Crystals that contain magnesium: calculated minimum direct gap, effective electron mass and effective hole mass

I calculated minimum direct gap, effective electron mass and effective hole mass for 6 crystals that contain magnesium with optB88-vdW, using VASP 6.6.1. The results are collected in the table below. The crystal structures were relaxed beforehand with PBEsol. I did not calculate the mean atomic mass. It is taken from the formula of each crystal.

```
crystal    structure  mean atomic mass (u)  minimum direct gap (eV)  electron mass (mₑ)  hole mass (mₑ)
MgGePN          P3m1                    35                      2.0                 0.3             0.3
MgSnO3           R-3                    38                      3.0                 0.3             1.9
Mg3Te2S        P-3m1                    60                      1.3                 0.3             0.3
Mg2Cd2SO3     P4/mmm                    44                      1.6                 0.2             0.6
MgCdSe2         P3m1                    74                      1.3                 0.1             0.3
MgCu2SnS4        I-4                    50                      0.4                 0.1             0.3
```

On the whole, a higher mean atomic mass goes with a smaller minimum direct gap in this table. MgCdSe2 and MgCu2SnS4 are an exception. MgCdSe2 has the higher mean atomic mass (74 u against 50 u). Yet its minimum direct gap is larger, at 1.3 eV against 0.4 eV. The mean minimum direct gap is 1.1 eV for the 3 crystals that contain sulfur and 2.1 eV for those that do not. I find the largest minimum direct gap for MgSnO3 (3.0 eV) and the smallest for MgCu2SnS4 (0.4 eV).